Calculated band gap and surface energy for films that contain phosphorus

For 9 films that contain phosphorus, we calculated the band gap and surface energy with PBE, using VASP 6.6.1. The results are given below.

| crystal | crystal structure | film | band gap (eV) | surface energy (J/m²) |
|---|---|---|---|---|
| Ta2AsP(100) | Imm2 | 6.8 Å | 0.0 | 2.3 |
| AlGa4P5(100) | I-4 | 4.4 Å | 0.0 | 1.2 |
| HfP(001) | rock salt | 13.1 Å | 0.0 | 0.8 |
| In3SbP2(100) | I-4m2 | 6.6 Å | 0.2 | 0.5 |
| Al3As2P(010) | Imm2 | 6.0 Å | 0.5 | 0.8 |
| Ga3As2P(010) | Imm2 | 18.0 Å | 0.9 | 0.6 |
| Al5P4N(100) | Imm2 | 7.5 Å | 1.5 | 0.8 |
| In4As2PN(010) | Cm | 4.1 Å | 1.6 | 0.4 |
| Al2PN(11-20) | R3m | 3.4 Å | 2.6 | 0.4 |

A larger band gap is, in most cases, accompanied by a lower surface energy. Compared with In3SbP2(100), Al5P4N(100) has a larger band gap (1.5 eV against 0.2 eV) but a higher surface energy (0.8 J/m² against 0.5 J/m²), contrary to the trend.